For 12 crystals that contain gallium, the elastic constant C12 and volume per atom were calculated with r2SCAN using the unnamed plane-wave code. The results are collected in the following table.

| crystal | structure | C12 (GPa) | volume per atom (Å³) |
|---|---|---|---|
| ScGaN2 | P4/mmm | 60 | 10.52 |
| Ga2CdO4 | spinel | 162 | 11.41 |
| GaInP2 | P-4m2 | 29 | 22.90 |
| Sc3GaN4 | P4/mmm | 66 | 10.96 |
| AlGaInAs3 | P6_3mc | 45 | 24.65 |
| ScGa2InO6 | R3 | 171 | 10.88 |
| Al3GaO6 | R3 | 171 | 8.77 |
| ZnGaAu | half-Heusler | 93 | 18.39 |
| AlGaBN3 | P3m1 | 230 | 9.27 |
| AlGa2As3 | I-4m2 | 25 | 22.80 |
| MgGa2Se4 | I-4 | 24 | 25.60 |
| GaAg2BSe4 | I-4 | 56 | 21.96 |

Crystals with a larger volume per atom tend to have a lower elastic constant C12. The tendency does not hold for Ga2CdO4 and ScGaN2. Although the volume per atom of Ga2CdO4 is larger (11.41 Å³, compared with 10.52 Å³), its elastic constant C12 of 162 GPa is higher than the 60 GPa of ScGaN2.